For 13 films that contain oxygen, the surface energy and band gap were calculated with PBE, using VASP 6.6.1, and are collected in the following table.

```
crystal          crystal structure    film  surface energy (J/m²)  band gap (eV)
MgCu2O3(010)                  Pmmn  14.3 Å                  1.187           0.00
CsO2(100)                   I4/mmm   4.5 Å                  0.173           0.00
Cu2O(111)                    Pn-3m  10.0 Å                  0.739           0.50
TiO2(001)                   rutile   7.4 Å                  1.564           1.53
CdO(110)                 rock salt  11.8 Å                  1.157           0.00
Ti2O(11-20)              CdI2 type   4.5 Å                  2.065           0.00
MgZnO2(100)                   Pmmn   7.6 Å                  1.760           0.48
MgZnCdO3(11-20)               P3m1   4.7 Å                  1.202           1.10
LiTiO2(100)               I4_1/amd   4.1 Å                  0.819           0.00
Hf3O8(010)                    Cmmm   5.6 Å                  0.703           0.00
TaAlO4(001)                   C2/m  18.6 Å                  0.719           3.76
MgO(001)                     Pm-3n   3.8 Å                  2.277           0.00
In2WO6(001)               P4_2/mnm  14.5 Å                  1.106           1.23
```

The surface energy is highest for MgO(001) (2.277 J/m²) and lowest for CsO2(100) (0.173 J/m²). No clear tendency is found when the band gap is compared with the surface energy in this set.